### Computed values for crystals that contain magnesium: maximum zone-centre phonon frequency without LO shift, elastic constant C11 and formation energy

Here we have 11 crystals that contain magnesium. For each one the table gives the maximum zone-centre phonon frequency without LO shift, elastic constant C11 and formation energy. These are calculated values, from PET-OMat-S runs in UPET.

| crystal | max. phonon at Γ, no LO shift (cm⁻¹) | C11 (GPa) | formation energy (eV/atom) |
|---|---|---|---|
| RbNdMgHg (F-43m) | 150.1 | 31 | 0.1211 |
| Mg2AgGe (F-43m) | 232.8 | 28 | 0.0105 |
| MgCdHgTe3 (P3m1) | 243.9 | 56 | -0.4968 |
| MgCu2GeTe4 (I-4) | 254.3 | 61 | -0.2703 |
| MgZn2Hg2Te5 (I-4m2) | 267.2 | 61 | -0.4161 |
| Mg2ZnPd (P4/mmm) | 276.6 | 79 | -0.4274 |
| Mg7Pd3 (Im-3m) | 284.3 | 83 | -0.4179 |
| MgCd4Se5 (R3m) | 286.0 | 70 | -0.7481 |
| CaMg2P2 (P-3m1) | 316.6 | 115 | -0.9725 |
| MgSiAs2 (I-42d) | 376.7 | 92 | -0.3012 |
| Y2MgSiS6 (P-6m2) | 469.9 | 76 | -1.2800 |

Now compare maximum zone-centre phonon frequency without LO shift and elastic constant C11. Crystals with a higher maximum zone-centre phonon frequency without LO shift mostly have a higher elastic constant C11 as well. This is a tendency, not a strict rule. Here is a case that breaks the rule. MgCd4Se5 has a maximum zone-centre phonon frequency without LO shift of 286.0 cm⁻¹, Mg2ZnPd one of 276.6 cm⁻¹. So the maximum zone-centre phonon frequency without LO shift is higher for MgCd4Se5. Its elastic constant C11 is 70 GPa, though, and that is lower than 79 GPa for Mg2ZnPd. Y2MgSiS6 and Mg7Pd3 likewise go against the tendency. With 469.9 cm⁻¹, Y2MgSiS6 has a higher maximum zone-centre phonon frequency without LO shift than Mg7Pd3, which has 284.3 cm⁻¹. But the elastic constant C11 of Y2MgSiS6 is lower: 76 GPa, compared with 83 GPa for Mg7Pd3. Start with the extremes. CaMg2P2 has the highest elastic constant C11 in the table, at 115 GPa. Mg2AgGe has the lowest, at 28 GPa. In this table, 3 crystals contain mercury. Their mean elastic constant C11 is 49 GPa. The remaining crystals average 76 GPa.

Calculations of this kind do not tell us whether all of these crystals can be made. Some exist only on paper.